Band gaps of crystals that contain germanium

For 10 crystals that contain germanium, band gaps were computed using SCAN in VASP, and the results are collected below. The crystal structures were relaxed beforehand with r2SCAN+rVV10. Mean atomic masses come from the formulas, not from the calculations.

```
crystal            band gap (eV)  mean atomic mass (u)
GePbSe2 (P4mm)             0.150                 109.4
ScGeSbTe4 (R3m)            0.000                 107.1
GeF2 (P2_12_12_1)          4.399                  36.9
HfTi2GeO8 (Pmm2)           2.724                  39.6
GeSnSe2 (P4mm)             0.238                  87.3
GeSe (Pnma)                0.995                  75.8
GeH2 (P2_12_12_1)          1.220                  24.9
Ge4SnTe4Se (R3m)           0.518                  99.9
ScGeSbS4 (R3m)             0.577                  52.5
ZnGeSe2 (P4mm)             0.000                  74.0
```

Broadly, where the band gap is larger, the mean atomic mass is lower. Compare Ge4SnTe4Se with ZnGeSe2. The band gap of Ge4SnTe4Se is 0.518 eV, that of ZnGeSe2 0.000 eV, and yet the mean atomic mass of Ge4SnTe4Se (99.9 u) is higher than that of ZnGeSe2 (74.0 u). Splitting the table, the 5 crystals that contain selenium give a mean band gap of 0.380 eV, and the remaining ones 1.784 eV.